For 9 crystals that contain titanium we calculated bulk modulus, shear modulus and mean nearest-neighbour distance with MACE-MPA-0, using MACE 0.3.16, and collected the results in the table.

| crystal | structure | bulk modulus (GPa) | shear modulus (GPa) | mean nearest-neighbour distance (Å) |
|---|---|---|---|---|
| TiSi2GeO8 | C2 | 18.21 | 27 | 1.66 |
| Lu2TiNbO7 | Cm | 98.01 | 34 | 1.96 |
| CaTi2PbO6 | Pmm2 | 77.98 | 42 | 1.97 |
| Ca2TiReO6 | Fm-3m | 189.03 | 70 | 2.12 |
| HfTiC | Cmmm | 182.33 | 94 | 2.18 |
| Zr2TiTaSi8 | P2 | 163.29 | 99 | 2.58 |
| TiTa2Al9 | Fmmm | 151.74 | 106 | 2.67 |
| TiW4 | C2/m | 296.36 | 117 | 2.73 |
| Ti2Mo2CN3 | P3m1 | 334.67 | 128 | 2.15 |

Crystals with a higher shear modulus mostly have a larger mean nearest-neighbour distance as well. The tendency does not hold for Ti2Mo2CN3 and Zr2TiTaSi8. The shear modulus of Ti2Mo2CN3 is higher, at 128 GPa against 99 GPa, but its mean nearest-neighbour distance is smaller: 2.15 Å against 2.58 Å. No crystal here exceeds the mean nearest-neighbour distance of TiW4, which is 2.73 Å, and none falls below that of TiSi2GeO8, which is 1.66 Å.